Results for crystals that contain cadmium: band gaps

The table below lists the band gaps of 12 crystals that contain cadmium, as they were calculated with TPSS in VASP 6.6.1. The atomic positions and cells had been relaxed with PBEsol before the present calculations were made. No calculation was needed for the mean atomic mass, which was obtained from the formula of each crystal.

\begin{tabular}{lrrr}
\hline
crystal & structure & band gap (eV) & mean atomic mass (u) \\
\hline
La2TiCdO6 & Fm-3m & 2.009 & 53.4 \\
Zn3CdSe4 & P-43m & 1.283 & 78.1 \\
Ba2CdHgSe4 & Pmn2\_1 & 1.128 & 112.9 \\
MgZn2CdO4 & Ima2 & 1.026 & 41.4 \\
K2MnCdCu2S4 & P-4m2 & 0.579 & 50.1 \\
Cd3TeSe2 & P3m1 & 0.338 & 103.8 \\
RbYCdN2 & P-4m2 & 0.265 & 63.0 \\
YTlCdN2 & Pmm2 & 0.000 & 86.7 \\
CdNi3O4 & Pm-3m & 0.000 & 44.1 \\
MnCdTe2 & Pmmm & 0.000 & 105.6 \\
CdCo3O4 & Pm-3m & 0.000 & 44.2 \\
Cd4TeSe3 & R-3m & 0.000 & 101.8 \\
\hline
\end{tabular}

The mean band gap was 0.113 eV for the 3 crystals that contain tellurium and 0.699 eV for the others. The mean atomic mass and the band gap did not show any clear connection here.